Sheets that contain chlorine: electron affinity and band gap

Below are 9 sheets that contain chlorine. For each one, the table gives electron affinity and band gap. The values come from PBE+D3(BJ) calculations in VASP 6.6.1.

| crystal | form | electron affinity (eV) | band gap (eV) |
|---|---|---|---|
| MgCl2 | parallel, Cl over a deeper Cl | 2.26 | 5.93 |
| AlCl3 | 3 layers | 2.53 | 5.26 |
| LuYCl6 | 4 layers | 3.38 | 4.78 |
| MgCdBr2Cl2 | single layer | 3.64 | 3.63 |
| MnPbI2Cl2 | 2 layers | 4.08 | 1.84 |
| LiBiBr2Cl2 | 3 layers | 4.11 | 2.66 |
| BiClO | 2 layers | 4.77 | 2.69 |
| Re3S4Cl | 2 layers | 5.30 | 1.36 |
| TiNiCl6 | 2 layers | 5.62 | 1.33 |

Compare band gap and electron affinity. In most cases, the crystal with the larger band gap has the smaller electron affinity. The tendency does not hold for BiClO and MnPbI2Cl2. The band gap is 2.69 eV for BiClO and 1.84 eV for MnPbI2Cl2. The electron affinity is 4.77 eV for BiClO and 4.08 eV for MnPbI2Cl2, so larger for BiClO. The electron affinity ranges from 2.26 eV for MgCl2 to 5.62 eV for TiNiCl6.